# Calculated effective electron mass, minimum direct gap, formation energy and volume per atom of crystals that contain lead

Below are 16 crystals that contain lead with their effective electron mass, minimum direct gap, formation energy and volume per atom. All values come from PBE calculations run in VASP 6.6.1.

```
crystal	electron mass (mₑ)	minimum direct gap (eV)	formation energy (eV/atom)	volume per atom (Å³)
Zn3PbTe2Se2 (Pm)	0.350	1.003	-0.4704	29.283
CdPb2Cl6 (I4/mmm)	0.356	2.438	-0.9777	28.259
ZrTiPb2O6 (Imm2)	0.927	2.786	-2.4063	13.902
LaAlSnPbO6 (F-43m)	0.383	3.227	-2.2762	12.490
Nb2Pb4O9 (P-3m1)	0.675	2.615	-1.8436	16.412
MgZn5Pb2Te8 (P3m1)	0.650	1.123	-0.4219	34.009
ZnSn2PbO6 (Cm)	0.443	2.038	-1.4393	16.905
Na2PbO2 (C2/c)	0.789	1.991	-1.1920	20.381
Au2PbS3 (Cc)	0.354	0.351	-0.0481	35.051
SrHf2PbO6 (Pmm2)	1.070	3.368	-2.9805	14.381
CsPbICl2 (Pmmm)	0.671	2.924	-1.3841	42.581
Zn5PbSe6 (P3m1)	0.822	1.036	-0.6209	25.809
Sr2SnPbO6 (I4/m)	0.266	0.722	-1.9490	14.569
LaNbPb2O6 (C2/m)	0.363	2.077	-2.2703	15.863
BaZr2PbO6 (Cm)	0.657	3.789	-2.8928	15.105
PbTiO3 (R32)	0.440	0.600	-2.1815	13.940
```

Of all entries, CsPbICl2 reaches the largest volume per atom with 42.581 Å³, while LaAlSnPbO6 stays at 12.490 Å³, the smallest value listed. The formation energy mostly follows the volume per atom. A crystal whose volume per atom is larger usually also has a higher formation energy. An exception appears with SrHf2PbO6, whose volume per atom of 14.381 Å³ exceeds that of LaAlSnPbO6 (12.490 Å³). Its formation energy, −2.9805 eV/atom, is nevertheless lower than that of LaAlSnPbO6, −2.2762 eV/atom. The same happens for CsPbICl2 compared with Zn3PbTe2Se2. With 42.581 Å³ against 29.283 Å³, CsPbICl2 has the larger volume per atom of the two, while its formation energy (−1.3841 eV/atom) is lower than that of Zn3PbTe2Se2 (−0.4704 eV/atom). The mean volume per atom is 15.395 Å³ for the 10 crystals that contain oxygen and 32.499 Å³ for all others.